Poisson's ratio, effective hole mass and transverse speed of sound in a set of crystals of space group R3m

Here I have collected Poisson's ratio, effective hole mass and transverse speed of sound for 14 crystals of space group R3m. All values were calculated with PBEsol, using the unnamed plane-wave code.

| crystal | Poisson's ratio | hole mass (mₑ) | transverse speed of sound (km/s) |
|---|---|---|---|
| LaSbO3 | 0.37 | 1.31 | 1.675 |
| LiCSN | 0.36 | 1.36 | 1.937 |
| Tl3SbSe3 | 0.33 | 0.30 | 1.057 |
| Ti2Pt2SiGe | 0.32 | 0.70 | 2.680 |
| Zr2AuRhSn2 | 0.30 | 0.57 | 2.549 |
| K4CdAsP | 0.29 | 2.02 | 1.831 |
| ZnAlPSe | 0.29 | 0.30 | 3.077 |
| Zr2CoAuSn2 | 0.29 | 0.51 | 2.672 |
| ZnSiN2 | 0.28 | 0.59 | 4.388 |
| Be4CdSe2S3 | 0.27 | 0.65 | 3.323 |
| Ga3In2P5 | 0.27 | 0.20 | 3.062 |
| Ca4In4Sb3As | 0.25 | 0.49 | 2.211 |
| AlGa4As5 | 0.25 | 0.09 | 2.920 |
| Si3Ge | 0.22 | 0.19 | 4.338 |

Broadly, a higher transverse speed of sound comes with a lower Poisson's ratio in this table, although the pattern is not strict. For ZnAlPSe and Ca4In4Sb3As the order is different: ZnAlPSe has the higher transverse speed of sound (3.077 km/s versus 2.211 km/s), while its Poisson's ratio (0.29) is higher than that of Ca4In4Sb3As (0.25). Whether all of these crystals can be made is not something these calculations can tell. Some exist only on paper.